The surface energy, ionisation energy and electron affinity of films that contain oxygen from calculation

Below are the surface energy, ionisation energy and electron affinity of 10 films that contain oxygen, all calculated with PBEsol using SIESTA.

| crystal | crystal structure | film | surface energy (J/m²) | ionisation energy (eV) | electron affinity (eV) |
|---|---|---|---|---|---|
| ZrTiO4(010) | P2_1/m | 3.6 Å | 0.630 | 7.710 | 4.1 |
| Al2O3(11-20) | R-3 | 4.8 Å | 1.917 | 7.221 | 3.8 |
| MoSnO4(110) | I4_1md | 4.7 Å | 0.155 | 6.626 | 3.9 |
| Na2TaNbO6(11-20) | R-3 | 8.2 Å | 1.273 | 6.274 | 3.8 |
| GaAgO2(110) | I-42d | 5.4 Å | 1.149 | 5.918 | 4.9 |
| MgZn3O4(11-20) | R3m | 8.1 Å | 1.346 | 5.684 | 4.0 |
| MgO(10-10) | wurtzite | 11.4 Å | 1.531 | 5.206 | 2.4 |
| Mg3ZnO4(010) | C2/m | 6.0 Å | 2.298 | 4.534 | 2.9 |
| MgZnO2(110) | P4/mmm | 12.6 Å | 1.084 | 4.443 | 2.9 |
| La2LuYO6(11-20) | P3m1 | 7.5 Å | 1.247 | 4.052 | 0.8 |

Where the electron affinity is larger, the ionisation energy is mostly higher too. The tendency does not hold for GaAgO2(110) and Al2O3(11-20). With 4.9 eV against 3.8 eV, GaAgO2(110) has the larger electron affinity, but its ionisation energy, 5.918 eV, is lower than that of Al2O3(11-20), 7.221 eV. The mean ionisation energy is 4.967 eV for the 4 crystals that contain magnesium and 6.300 eV for all other crystals in the table.